Volume per atom and formation energy for a set of crystals that contain tellurium

I calculated the volume per atom and formation energy of 19 crystals that contain tellurium with PBE+D4 in CP2K, and the results are in the table below. Unlike the other columns, the mean atomic mass was not calculated but taken from the formula.

| crystal | structure | volume per atom (Å³) | mean atomic mass (u) | formation energy (eV/atom) |
|---|---|---|---|---|
| NaBiTeO | P4/nmm | 22.76 | 94 | -0.769 |
| CaCuTeO | Pmmm | 22.51 | 62 | -0.679 |
| Mg4Zn3CdTe8 | R3m | 31.79 | 89 | -0.652 |
| Mg4ZnCd3Te8 | R3m | 33.40 | 95 | -0.646 |
| AgBiTeO | P4/nmm | 21.13 | 115 | -0.625 |
| Zn8Te4Se3S | I-4m2 | 25.23 | 81 | -0.565 |
| ZnCd3Te2S2 | Cmm2 | 28.25 | 90 | -0.536 |
| Ga2TeSe | P-6m2 | 27.27 | 87 | -0.456 |
| Cd10Te8SeS | Pm | 33.28 | 113 | -0.404 |
| AlGa2Tl3TeSe5 | Cm | 28.42 | 109 | -0.367 |
| Ga3Tl3TeSe5 | Cm | 28.48 | 112 | -0.334 |
| GaSbTeSe2 | R3m | 25.32 | 95 | -0.289 |
| BiSb3Te2Se2S2 | Cm | 28.27 | 105 | -0.250 |
| BiSb3Te4Se2 | Cm | 30.69 | 124 | -0.207 |
| Cu2BiSbTe4 | P2_1/m | 29.28 | 121 | -0.093 |
| Sb2Te3 | C2/m | 31.80 | 125 | -0.077 |
| As2Te2Se | C2/m | 26.05 | 97 | 0.010 |
| TeSe | P4/mmm | 26.90 | 103 | 0.012 |
| CdTe5 | Pmna | 31.69 | 125 | 0.085 |

Crystals with a higher formation energy mostly have a higher mean atomic mass as well. Compare GaSbTeSe2 and AgBiTeO: the formation energy is higher for GaSbTeSe2 (-0.289 eV/atom, against -0.625 eV/atom), but the mean atomic mass is lower (95 u, against 115 u). CdTe5 has the highest formation energy in the table, 0.085 eV/atom, and NaBiTeO the lowest, -0.769 eV/atom.